### Calculated volume per atom and density for crystals of space group Cmmm that contain sulfur

In this experiment 14 crystals of space group Cmmm that contain sulfur were calculated with PBE in VASP 6.6.1, and their volume per atom and density are set out below. The mean atomic mass is not a calculated result. It follows directly from the chemical formula.

\begin{tabular}{lrrr}
\hline
crystal & mean atomic mass (u) & volume per atom (Å³) & density (g/cm³) \\
\hline
Zn3S4 & 46.34 & 22.72 & 3.387 \\
Mg3ZnS4 & 33.32 & 17.52 & 3.158 \\
NdBi2S3 & 109.73 & 26.63 & 6.842 \\
Ta2PtS4 & 97.89 & 17.17 & 9.467 \\
In4TeS & 103.16 & 40.46 & 4.234 \\
SnPb3S4 & 108.57 & 26.58 & 6.783 \\
PtS2 & 86.40 & 18.97 & 7.563 \\
BeCd2S3 & 55.00 & 22.68 & 4.027 \\
BeCd3S2 & 68.39 & 22.80 & 4.981 \\
LiTaS3 & 56.81 & 22.27 & 4.236 \\
SnTeS4 & 62.43 & 25.52 & 4.062 \\
HfS5 & 56.47 & 34.79 & 2.695 \\
Be2CdS2 & 38.91 & 19.16 & 3.372 \\
Zr3SeS2 & 69.46 & 22.70 & 5.081 \\
\hline
\end{tabular}

Sorting the table by density shows the mean atomic mass increasing for the most part. An exception is Zr3SeS2: its density is higher than that of In4TeS (5.081 g/cm³ against 4.234 g/cm³), yet its mean atomic mass is lower (69.46 u against 103.16 u). The volume per atom of In4TeS is 40.46 Å³, while that of Zr3SeS2 is 22.70 Å³. This difference outweighs the heavier atoms of In4TeS and makes it the less dense crystal. In4TeS and LiTaS3 are close in density, at 4.234 g/cm³ and 4.236 g/cm³, yet distinctly apart in mean atomic mass, at 103.16 u and 56.81 u. No crystal in the table exceeds Ta2PtS4 in density (9.467 g/cm³), and none falls below HfS5 (2.695 g/cm³).